We calculated the volume per atom and density of 13 crystals of space group R-3m that contain tellurium at the r2SCAN level with VASP 6.6.1. The values are listed in the table below. Unlike the other columns, the mean atomic mass is obtained from the formula alone and not from the calculations.

| crystal | volume per atom (Å³) | density (g/cm³) | mean atomic mass (u) |
|---|---|---|---|
| Al2TeS | 20.929 | 4.24 | 53 |
| Sc2GeTe2Se2 | 30.025 | 4.55 | 82 |
| In6Te | 36.173 | 5.35 | 117 |
| Ga2TeS | 21.442 | 5.79 | 75 |
| In2TeS | 26.186 | 6.17 | 97 |
| SrPbTe2 | 36.577 | 6.24 | 138 |
| ScAuTe2 | 32.758 | 6.30 | 124 |
| SnPbTe2 | 33.633 | 7.17 | 145 |
| MgHgTe2 | 27.729 | 7.19 | 120 |
| SnPb4Te5 | 34.390 | 7.66 | 159 |
| Pb4TeS3 | 28.521 | 7.66 | 132 |
| CdPb3Te2Se2 | 30.407 | 7.83 | 143 |
| Bi2Te3 | 33.754 | 7.88 | 160 |

Across the table, the volume per atom is largest for SrPbTe2 (36.577 Å³) and smallest for Al2TeS (20.929 Å³). On the whole, the mean atomic mass tends to be higher where the volume per atom is larger.

A comparison of In6Te and CdPb3Te2Se2 runs against this tendency. In6Te has the larger volume per atom of the two (36.173 Å³ against 30.407 Å³), while its mean atomic mass (117 u) is lower than that of CdPb3Te2Se2 (143 u). The same departure from the trend is seen for SrPbTe2 and Bi2Te3: the volume per atom is larger for SrPbTe2 (36.577 Å³) than for Bi2Te3 (33.754 Å³), but the mean atomic mass of SrPbTe2 (138 u) is lower than that of Bi2Te3 (160 u). In the series Al2TeS 20.929 Å³, Ga2TeS 21.442 Å³, In2TeS 26.186 Å³, only one element is replaced by the next heavier member of its group, and the volume per atom grows with every substitution. Sc2GeTe2Se2 and CdPb3Te2Se2 have almost the same volume per atom (30.025 Å³ and 30.407 Å³) but clearly different values of mean atomic mass (82 u and 143 u).